Using WC in SIESTA 5.4.2, we calculated the net spin moments per atom of 14 crystals that contain zirconium, and the results are collected in the table below. Before any of these values were calculated, the structures were relaxed using PBEsol. The mean atomic mass is given by the formula of each crystal, not by the calculations.

```
crystal        structure  net moment per atom (μB)  mean atomic mass (u)
ZrHf2Cr3N6          Amm2                      0.66                  57.4
RbZrFeAs2          I-4m2                      0.60                  76.5
ZrTiCr2N4           P2/m                      0.51                  37.4
SrZrFe2O6         P4/mmm                      0.46                  38.7
ZrMn2           P6_3/mmc                      0.37                  67.0
Ca2ZrRuO6           I4/m                      0.20                  36.8
SrCaZrRuO6           I-4                      0.20                  41.6
Sr2ZrRuO6           I4/m                      0.20                  46.4
Ba2ZrRuO6         P4/mmm                      0.16                  56.3
Zr2TaCo3              Cm                      0.16                  90.0
BaSrZrRuO6          Pmmm                      0.14                  51.3
Sr2ZrRuO6         P4/mmm                      0.14                  46.4
Zr4Hf2TiNbO16       Imm2                      0.04                  46.6
ZrCuO3               R-3                      0.00                  40.6
```

In this table, the net spin moment per atom does not rise or fall in any consistent way with the mean atomic mass. Although ZrTiCr2N4 and Ca2ZrRuO6 barely differ in mean atomic mass (37.4 u and 36.8 u), their net spin moment per atom is clearly different (0.51 μB and 0.20 μB). Among the 9 crystals that contain oxygen, the mean net spin moment per atom comes to 0.17 μB, whereas the other crystals average 0.46 μB. ZrHf2Cr3N6 has the largest net spin moment per atom in the table, 0.66 μB, and ZrCuO3 the smallest net spin moment per atom, 0.00 μB.